# Films with (001) faces: work function, mean nearest-neighbour distance, maximum atomic spin moment and surface energy

The following table gives the work function, mean nearest-neighbour distance, maximum atomic spin moment and surface energy for 6 films with (001) faces. Every entry is the result of a PBEsol calculation performed with VASP 6.6.1.

```
crystal        crystal structure   film  work function (eV)  mean nearest-neighbour distance (Å)  max. spin moment of an atom (μB)  surface energy (J/m²)
CoRh(001)                   C2/m  8.6 Å               4.795                                2.492                              1.87                    2.7
CoCu2(001)                I4/mmm  5.5 Å               4.826                                2.452                              1.60                    1.8
FeRu(001)                  Fd-3m  7.3 Å               4.793                                2.447                              2.44                    3.0
MnFe2Ni3(001)               P2/m  6.1 Å               4.996                                2.440                              2.83                    2.5
Co(001)                      fcc  8.8 Å               4.793                                2.415                              1.82                    2.9
Fe2C(001)                   Pnnm  5.6 Å               4.608                                1.865                              2.11                    3.0
```

On the whole, crystals with a higher surface energy have a smaller work function, although there are exceptions. Consider MnFe2Ni3(001) and CoCu2(001). The surface energy is 2.5 J/m² for MnFe2Ni3(001) and 1.8 J/m² for CoCu2(001), so MnFe2Ni3(001) has the higher surface energy. Its work function, however, is larger: 4.996 eV, as against 4.826 eV.